Overview of formation energy, mean nearest-neighbour distance and density in crystals of four elements

For this table we calculated the formation energy, mean nearest-neighbour distance and density of 16 crystals of four elements, using PBEsol as implemented in the unnamed code. Keep in mind that the mean atomic mass comes from the chemical formula, not from the calculations.

| crystal | formation energy (eV/atom) | mean atomic mass (u) | mean nearest-neighbour distance (Å) | density (g/cm³) |
|---|---|---|---|---|
| CaZn5CdPt5 (P3m1) | −0.3865 | 121 | 2.65 | 11.733 |
| Al2Ga4P3N3 (P3m1) | −0.4585 | 39 | 2.06 | 4.276 |
| AlInIr4B4 (C2/m) | −0.3054 | 95 | 2.24 | 13.462 |
| TiFeNiO5 (Amm2) | −1.7609 | 30 | 1.87 | 4.908 |
| Hf2Nb2CrC5 (R3m) | −0.6131 | 65 | 2.20 | 9.940 |
| KScTi2O6 (Amm2) | −2.9761 | 28 | 1.96 | 3.913 |
| Pr2TiMnO6 (Fm-3m) | −2.9051 | 48 | 2.05 | 7.206 |
| CaMnSbBr (Pmm2) | −0.5649 | 74 | 2.75 | 4.492 |
| CaBiAsO6 (P312) | −1.6092 | 47 | 1.95 | 5.913 |
| CuAu2Pd3Sn2 (Pmm2) | −0.2940 | 127 | 2.79 | 12.952 |
| HfTaVC2 (R3m) | −0.6184 | 87 | 2.15 | 11.793 |
| MgCdPb2P4 (I-4) | 0.0175 | 84 | 2.56 | 5.316 |
| Al3NiCuRu (Amm2) | −0.3639 | 51 | 2.45 | 6.486 |
| MgZnCu2O4 (Pmmm) | −1.2766 | 35 | 2.09 | 6.269 |
| Ta4InTe4Se4 (F-43m) | −0.5518 | 128 | 2.60 | 8.324 |
| MgCo6Si2Ge4 (P-6m2) | −0.3945 | 56 | 2.39 | 7.533 |

If you sort by mean nearest-neighbour distance, CuAu2Pd3Sn2 comes out on top with 2.79 Å, while TiFeNiO5 sits at the bottom with 1.87 Å. On the whole, mean atomic mass and mean nearest-neighbour distance rise together here: a higher mean atomic mass usually comes with a larger mean nearest-neighbour distance. One exception is HfTaVC2. Its mean atomic mass is higher than that of Al3NiCuRu (87 u against 51 u), yet its mean nearest-neighbour distance is smaller (2.15 Å against 2.45 Å).